Computed band gap and shear modulus of selected crystals of space group Cmcm

We calculated the band gap and shear modulus of 10 crystals of space group Cmcm with PBEsol, using the unnamed plane-wave code. The results are collected in the table.

| crystal | band gap (eV) | shear modulus (GPa) |
|---|---|---|
| InI | 0.88 | 11.18 |
| CaTeO4 | 2.22 | 20.79 |
| Ti3Ru | 0.00 | 60.07 |
| ZrSn2 | 0.00 | 53.07 |
| InCl | 0.74 | 8.52 |
| ScZnNi | 0.00 | 54.58 |
| ThAl4Co | 0.00 | 66.54 |
| Zr3AlN | 0.00 | 93.22 |
| ZrV2C | 0.00 | 114.01 |
| ScZnAu | 0.00 | 40.21 |

Of the crystals in the table, ZrV2C has the highest shear modulus (114.01 GPa) and InCl the lowest (8.52 GPa). Crystals with a larger band gap mostly have a lower shear modulus. The tendency does not hold for CaTeO4 and InCl. With 2.22 eV against 0.74 eV, CaTeO4 has the larger band gap, but with 20.79 GPa against 8.52 GPa, its shear modulus is higher. The mean shear modulus is 86.77 GPa for the 3 crystals that contain zirconium and 37.41 GPa for all others.